Crystals of space group P6_3/mmc compared by minimum optical phonon frequency, Young's modulus and formation energy

I run PBEsol calculations in VASP for 12 crystals of space group P6_3/mmc, and the table shows the resulting minimum optical phonon frequency, Young's modulus and formation energy.

| crystal | min. optical phonon at Γ (cm⁻¹) | Young's modulus (GPa) | formation energy (eV/atom) |
|---|---|---|---|
| InAuTe | -47.39 | 28 | -0.0493 |
| SrInSn | 34.79 | 57 | -0.5518 |
| LiAgGe | 30.26 | 59 | -0.1875 |
| SrO | 125.04 | 70 | -2.7569 |
| SrAlSn | 44.02 | 77 | -0.4821 |
| YAgO2 | 30.25 | 85 | -2.3482 |
| YCuO2 | 36.13 | 96 | -2.4508 |
| YGaAu | 31.12 | 134 | -0.8516 |
| MgHfSi | 88.42 | 144 | -0.2034 |
| ZrBeSi | 187.47 | 288 | -0.8022 |
| Ti3AlN2 | 83.90 | 326 | -1.5231 |
| NbMnC2 | 134.35 | 436 | -0.0374 |

The Young's modulus is highest for NbMnC2, at 436 GPa, and lowest for InAuTe, at 28 GPa. I see a tendency for the minimum optical phonon frequency to be higher in crystals whose Young's modulus is higher. Against this tendency, YGaAu has a higher Young's modulus than SrO (134 GPa against 70 GPa) and yet a lower minimum optical phonon frequency (31.12 cm⁻¹ against 125.04 cm⁻¹). One more counterexample involves SrInSn and YAgO2. For SrInSn the Young's modulus is 57 GPa, and for YAgO2 it is 85 GPa, so YAgO2 has the higher Young's modulus, but the minimum optical phonon frequency of YAgO2 (30.25 cm⁻¹) is lower than that of SrInSn (34.79 cm⁻¹). A negative phonon frequency in this table stands for an imaginary frequency. It indicates that the structure does not remain stable in this form.